Data: density, mean nearest-neighbour distance and Fermi velocity of crystals that contain niobium

The table lists density, mean nearest-neighbour distance and Fermi velocity for 12 crystals that contain niobium, calculated with mBEEF in VASP.

\begin{tabular}{lrrrr}
\hline
crystal & structure & density (g/cm³) & mean nearest-neighbour distance (Å) & mean Fermi velocity (×10⁵ m/s) \\
\hline
NbAs & WC type & 8.18 & 2.6023 & 3.5 \\
NbCo2Ru & P4/mmm & 10.40 & 2.5979 & 3.7 \\
TiNbMo2 & F-43m & 8.69 & 2.7435 & 5.3 \\
TaNb & Cmmm & 13.06 & 2.8277 & 5.5 \\
NbVMo2 & F-43m & 9.12 & 2.7081 & 6.6 \\
NbMo3 & Immm & 9.97 & 2.7254 & 7.3 \\
NbWMo2 & F-43m & 12.28 & 2.7402 & 7.5 \\
NbWMo2 & P4/mmm & 12.29 & 2.7396 & 7.5 \\
TaNbW2 & Heusler & 16.39 & 2.7634 & 7.7 \\
TiNbN2 & P4/mmm & 6.97 & 2.1494 & 8.0 \\
NbMo & Cmmm & 9.62 & 2.7551 & 8.1 \\
NbW & Cmmm & 14.13 & 2.7616 & 8.2 \\
\hline
\end{tabular}

Mean nearest-neighbour distance ranges from 2.1494 Å for TiNbN2 to 2.8277 Å for TaNb. As a tendency, mean nearest-neighbour distance is larger in crystals whose density is higher. One exception: NbCo2Ru, with density 10.40 g/cm³, has a mean nearest-neighbour distance of 2.5979 Å, while TiNbMo2, with density 8.69 g/cm³, has 2.7435 Å. So NbCo2Ru has the higher density but its mean nearest-neighbour distance is smaller.